# Table of crystals that contain phosphorus with minimum direct gap and density

For 17 crystals that contain phosphorus I ran PBEsol calculations in the unnamed code. The table gives the resulting minimum direct gap and density. The mean atomic mass is not computed. I derived it from the formula.

```
crystal,minimum direct gap (eV),mean atomic mass (u),density (g/cm³)
Al2GaInBP5 (R3m),0.2,40,3.437
AlGa4P4N (R3m),0.2,44,4.066
Zn3P2 (P4_2/nmc),0.2,52,4.791
GaInAsP (Pmc2_1),0.5,73,5.042
Ga8As7P (P3m1),0.5,70,5.180
Al2SbP (P-4m2),0.5,52,3.505
Al2GaInSbP3 (P1),0.7,57,4.002
Al2In3As2P3 (R3m),0.7,64,4.378
AlIn3P4 (P3m1),1.0,62,4.271
Al2GaInP4 (P3m1),1.1,45,3.493
Al5AsP3N (Imm2),1.2,32,2.875
Ga3AsP2 (Imm2),1.3,58,4.580
Ga5BP6 (Cm),1.5,45,4.097
AlGaInP3 (C222_1),1.5,51,3.851
Ag5PS4Cl2 (Amm2),1.6,64,5.189
GaPO4 (C222_1),4.6,27,3.195
GaPO4 (P3_121),4.7,27,3.519
```

The mean atomic mass and the density tend to rise together in this table. Al2SbP and AlGa4P4N go against this. Al2SbP has the higher mean atomic mass (52 u against 44 u), yet its density is lower: 3.505 g/cm³ against 4.066 g/cm³. For Al2SbP the volume per atom is 24.5 Å³, for AlGa4P4N only 18.1 Å³. This outweighs the heavier atoms of Al2SbP, so Al2SbP ends up less dense, as density is mean atomic mass over volume per atom. The density is highest for Ag5PS4Cl2, with 5.189 g/cm³, and lowest for Al5AsP3N, with 2.875 g/cm³.